Here we compare 14 crystals that contain copper. For each one the table gives the density of states near the Fermi level, Fermi velocity, density and mean nearest-neighbour distance. The values come from AM05 calculations in SIESTA.

```json
[
  {"crystal": "Ti2CoCu (P4mm)", "DOS within 0.2 eV of the Fermi level (states/eV per atom)": 1.10, "mean Fermi velocity (×10⁵ m/s)": 1.924, "density (g/cm³)": 6.82, "mean nearest-neighbour distance (Å)": 2.516},
  {"crystal": "CuO (P4_2/mmc)", "DOS within 0.2 eV of the Fermi level (states/eV per atom)": 0.54, "mean Fermi velocity (×10⁵ m/s)": 3.047, "density (g/cm³)": 6.15, "mean nearest-neighbour distance (Å)": 1.931},
  {"crystal": "TiCu (P4/nmm)", "DOS within 0.2 eV of the Fermi level (states/eV per atom)": 0.60, "mean Fermi velocity (×10⁵ m/s)": 3.960, "density (g/cm³)": 6.70, "mean nearest-neighbour distance (Å)": 2.562},
  {"crystal": "CuSbSe2 (P3m1)", "DOS within 0.2 eV of the Fermi level (states/eV per atom)": 0.42, "mean Fermi velocity (×10⁵ m/s)": 4.222, "density (g/cm³)": 5.52, "mean nearest-neighbour distance (Å)": 2.490},
  {"crystal": "Hf2Cu (I4/mmm)", "DOS within 0.2 eV of the Fermi level (states/eV per atom)": 0.49, "mean Fermi velocity (×10⁵ m/s)": 4.250, "density (g/cm³)": 13.02, "mean nearest-neighbour distance (Å)": 2.794},
  {"crystal": "Cu2AgRh (P4/mmm)", "DOS within 0.2 eV of the Fermi level (states/eV per atom)": 0.61, "mean Fermi velocity (×10⁵ m/s)": 4.527, "density (g/cm³)": 10.65, "mean nearest-neighbour distance (Å)": 2.578},
  {"crystal": "ZrInCu2 (Heusler)", "DOS within 0.2 eV of the Fermi level (states/eV per atom)": 0.33, "mean Fermi velocity (×10⁵ m/s)": 6.966, "density (g/cm³)": 8.67, "mean nearest-neighbour distance (Å)": 2.747},
  {"crystal": "HfInCu2 (Heusler)", "DOS within 0.2 eV of the Fermi level (states/eV per atom)": 0.32, "mean Fermi velocity (×10⁵ m/s)": 7.397, "density (g/cm³)": 11.12, "mean nearest-neighbour distance (Å)": 2.732},
  {"crystal": "CuPt (R-3m)", "DOS within 0.2 eV of the Fermi level (states/eV per atom)": 0.41, "mean Fermi velocity (×10⁵ m/s)": 7.658, "density (g/cm³)": 16.15, "mean nearest-neighbour distance (Å)": 2.633},
  {"crystal": "InCu2Au (P4/mmm)", "DOS within 0.2 eV of the Fermi level (states/eV per atom)": 0.26, "mean Fermi velocity (×10⁵ m/s)": 11.587, "density (g/cm³)": 12.11, "mean nearest-neighbour distance (Å)": 2.723},
  {"crystal": "CuAg2Sn (Heusler)", "DOS within 0.2 eV of the Fermi level (states/eV per atom)": 0.22, "mean Fermi velocity (×10⁵ m/s)": 11.764, "density (g/cm³)": 9.65, "mean nearest-neighbour distance (Å)": 2.812},
  {"crystal": "AlCu3 (Fm-3m)", "DOS within 0.2 eV of the Fermi level (states/eV per atom)": 0.26, "mean Fermi velocity (×10⁵ m/s)": 11.901, "density (g/cm³)": 7.54, "mean nearest-neighbour distance (Å)": 2.496},
  {"crystal": "InCu2 (I4/mmm)", "DOS within 0.2 eV of the Fermi level (states/eV per atom)": 0.22, "mean Fermi velocity (×10⁵ m/s)": 12.045, "density (g/cm³)": 9.28, "mean nearest-neighbour distance (Å)": 2.589},
  {"crystal": "In2Cu (antifluorite)", "DOS within 0.2 eV of the Fermi level (states/eV per atom)": 0.33, "mean Fermi velocity (×10⁵ m/s)": 12.820, "density (g/cm³)": 7.86, "mean nearest-neighbour distance (Å)": 2.719}
]
```

At the top of the Fermi velocity scale stands In2Cu, with 12.820 ×10⁵ m/s. At the bottom stands Ti2CoCu, with 1.924 ×10⁵ m/s. As a rule, a higher density of states near the Fermi level comes with a lower Fermi velocity. The rule is a tendency, not a law. An exception is In2Cu against InCu2Au. Its density of states near the Fermi level is higher (0.33 states/eV per atom against 0.26 states/eV per atom), yet its Fermi velocity is higher (12.820 ×10⁵ m/s against 11.587 ×10⁵ m/s). Cu2AgRh and CuO also break the trend. Cu2AgRh has the higher density of states near the Fermi level, 0.61 states/eV per atom against 0.54 states/eV per atom. Yet its Fermi velocity is higher than that of CuO, 4.527 ×10⁵ m/s against 3.047 ×10⁵ m/s. Group the crystals. Those that contain indium (5 of them) average 10.163 ×10⁵ m/s in Fermi velocity. The remaining ones average 5.917 ×10⁵ m/s.